**A table of ionisation energy, electron affinity and minimum direct gap for films that contain indium**

We calculated the ionisation energy, electron affinity and minimum direct gap of 10 films that contain indium with PBEsol in SIESTA and list the results below. Before these calculations, the geometries were relaxed with PBE.

```
crystal            crystal structure    film  ionisation energy (eV)  electron affinity (eV)  minimum direct gap (eV)
YScInN3(010)                    Imm2   9.5 Å                     3.8                    2.58                    1.339
ScInN2(010)                     C2/m   6.5 Å                     4.2                    3.82                    0.380
AlIn2As2N(100)                  Imm2   5.8 Å                     4.7                    4.53                    0.173
AlIn2Sb2As(11-20)               P3m1   4.5 Å                     5.0                    3.57                    1.548
AgInTe2(11-20)                   R3m   9.3 Å                     5.0                    4.43                    0.568
In5AsP4(100)                    Imm2   8.5 Å                     5.1                    3.84                    1.239
AlIn4SbP4(010)                    Cm   6.3 Å                     5.1                    4.53                    0.793
GaInSbP(11-20)                   R3m   4.3 Å                     5.2                    3.55                    1.633
ScZnInO4(11-20)                  R3m   8.6 Å                     5.3                    3.57                    1.763
In2O3(010)                      Pbcn  11.2 Å                     6.3                    6.14                    0.162
```

No crystal in the table exceeds ScZnInO4(11-20) in minimum direct gap, at 1.763 eV, and none falls below In2O3(010), at 0.162 eV. The electron affinity broadly decreases as the minimum direct gap increases across the table. One departure from this trend concerns ScZnInO4(11-20) and YScInN3(010). Although the minimum direct gap of ScZnInO4(11-20) is larger (1.763 eV versus 1.339 eV), its electron affinity is larger (3.57 eV versus 2.58 eV). Comparing AlIn4SbP4(010) with ScInN2(010) gives a further deviation, since AlIn4SbP4(010) combines the larger minimum direct gap (0.793 eV, against 0.380 eV for ScInN2(010)) with the larger electron affinity (4.53 eV, against 3.82 eV).